Calculated volume per atom, maximum zone-centre phonon frequency without LO shift and minimum optical phonon frequency of crystals of space group Pm-3m

The table lists volume per atom, maximum zone-centre phonon frequency without LO shift and minimum optical phonon frequency for 14 crystals of space group Pm-3m, all calculated with PBEsol in Quantum ESPRESSO 7.5.

```json
[
  {"crystal": "Pb3PN", "volume per atom (Å³)": 23.490, "max. phonon at Γ, no LO shift (cm⁻¹)": 103.4, "min. optical phonon at Γ (cm⁻¹)": -225.4},
  {"crystal": "Li3OF", "volume per atom (Å³)": 9.711, "max. phonon at Γ, no LO shift (cm⁻¹)": 758.7, "min. optical phonon at Γ (cm⁻¹)": -181.4},
  {"crystal": "Ti3InGe", "volume per atom (Å³)": 20.235, "max. phonon at Γ, no LO shift (cm⁻¹)": 479.4, "min. optical phonon at Γ (cm⁻¹)": -102.6},
  {"crystal": "Ca3SbAs", "volume per atom (Å³)": 31.757, "max. phonon at Γ, no LO shift (cm⁻¹)": 316.7, "min. optical phonon at Γ (cm⁻¹)": -63.7},
  {"crystal": "Pb4TeSe3", "volume per atom (Å³)": 29.670, "max. phonon at Γ, no LO shift (cm⁻¹)": 105.8, "min. optical phonon at Γ (cm⁻¹)": 12.8},
  {"crystal": "MgNi3B", "volume per atom (Å³)": 11.135, "max. phonon at Γ, no LO shift (cm⁻¹)": 661.9, "min. optical phonon at Γ (cm⁻¹)": 80.8},
  {"crystal": "Hf3CuN4", "volume per atom (Å³)": 10.999, "max. phonon at Γ, no LO shift (cm⁻¹)": 563.0, "min. optical phonon at Γ (cm⁻¹)": 90.4},
  {"crystal": "YRh3B", "volume per atom (Å³)": 14.301, "max. phonon at Γ, no LO shift (cm⁻¹)": 544.0, "min. optical phonon at Γ (cm⁻¹)": 116.4},
  {"crystal": "ScGa3N4", "volume per atom (Å³)": 9.958, "max. phonon at Γ, no LO shift (cm⁻¹)": 559.7, "min. optical phonon at Γ (cm⁻¹)": 138.0},
  {"crystal": "Sc3GaO", "volume per atom (Å³)": 15.907, "max. phonon at Γ, no LO shift (cm⁻¹)": 534.0, "min. optical phonon at Γ (cm⁻¹)": 148.9},
  {"crystal": "Ta3NbC4", "volume per atom (Å³)": 10.946, "max. phonon at Γ, no LO shift (cm⁻¹)": 621.5, "min. optical phonon at Γ (cm⁻¹)": 152.1},
  {"crystal": "Sc3InO", "volume per atom (Å³)": 16.941, "max. phonon at Γ, no LO shift (cm⁻¹)": 470.1, "min. optical phonon at Γ (cm⁻¹)": 153.3},
  {"crystal": "Zr3HfCN3", "volume per atom (Å³)": 11.906, "max. phonon at Γ, no LO shift (cm⁻¹)": 556.6, "min. optical phonon at Γ (cm⁻¹)": 168.9},
  {"crystal": "Sc3AlO", "volume per atom (Å³)": 16.303, "max. phonon at Γ, no LO shift (cm⁻¹)": 508.0, "min. optical phonon at Γ (cm⁻¹)": 231.6}
]
```

Crystals with a higher maximum zone-centre phonon frequency without LO shift mostly have a smaller volume per atom, though not without exceptions. Against the trend, the volume per atom of MgNi3B (11.135 Å³) is larger than that of ScGa3N4 (9.958 Å³), even though the maximum zone-centre phonon frequency without LO shift of MgNi3B is higher, 661.9 cm⁻¹ against 559.7 cm⁻¹. Looking at the maximum zone-centre phonon frequency without LO shift alone, the range runs from 103.4 cm⁻¹ for Pb3PN to 758.7 cm⁻¹ for Li3OF. Down the group, the maximum zone-centre phonon frequency without LO shift shows no steady trend: Sc3AlO 508.0 cm⁻¹, Sc3GaO 534.0 cm⁻¹, Sc3InO 470.1 cm⁻¹.

Reading the table: each phonon frequency listed with a minus sign is imaginary. Where one appears, the structure is not stable as given.